# Defect formation energy and maximum shift of a host atom, computed for point defects in crystals that contain strontium

Calculations with PBE in VASP 6.6.1 gave the defect formation energy and maximum shift of a host atom of 11 point defects in crystals that contain strontium shown in the table.

| crystal | crystal structure | defect | defect formation energy (eV) | max. shift of a host atom (Å) |
|---|---|---|---|---|
| Sr2H3I | P-3m1 | Cu interstitial, cell of 25 atoms | 2.57 | 0.84 |
| Sr2LiCoN2 | P4_2/mnm | Li-on-Co antisite, cell of 24 atoms | 0.36 | 0.10 |
| Sr2SnS4 | Ama2 | S-on-Sn antisite, cell of 28 atoms | 3.08 | 0.54 |
| BaSrTi2O6 | P4/mmm | O vacancy (site 1 of 3), cell of 29 atoms | 5.05 | 0.16 |
| SrMg2N2 | P-3m1 | Sr interstitial, cell of 31 atoms | 7.19 | 0.35 |
| SrTiO3 | cubic perovskite | Ti vacancy, cell of 39 atoms | 14.45 | 0.12 |
| Sr2TaAlO6 | Fm-3m | Sr-on-Ta antisite, cell of 40 atoms | 10.85 | 0.50 |
| Sr2TlAsI2 | P-6m2 | As vacancy, +0.75% biaxial strain in the (0001) plane, cell of 23 atoms | 2.12 | 0.64 |
| SrPd2As2 | P4/nmm | Pd vacancy (5-fold site), cell of 29 atoms | 1.26 | 0.10 |
| Sr2SeS | P4/nmm | Sr vacancy (next to 1 S and 5 Se), cell of 31 atoms | 6.56 | 0.11 |
| Ba2SrTi3O9 | Pmm2 | O vacancy (site 5 of 6), cell of 29 atoms | 5.45 | 0.12 |

No clear dependence of maximum shift of a host atom on defect formation energy is apparent in these data. Mean maximum shift of a host atom: 0.13 Å for the 3 crystals that contain titanium, 0.40 Å for the rest. Each defect is neutral, and its energy is computed for atoms exchanged with the pure elements.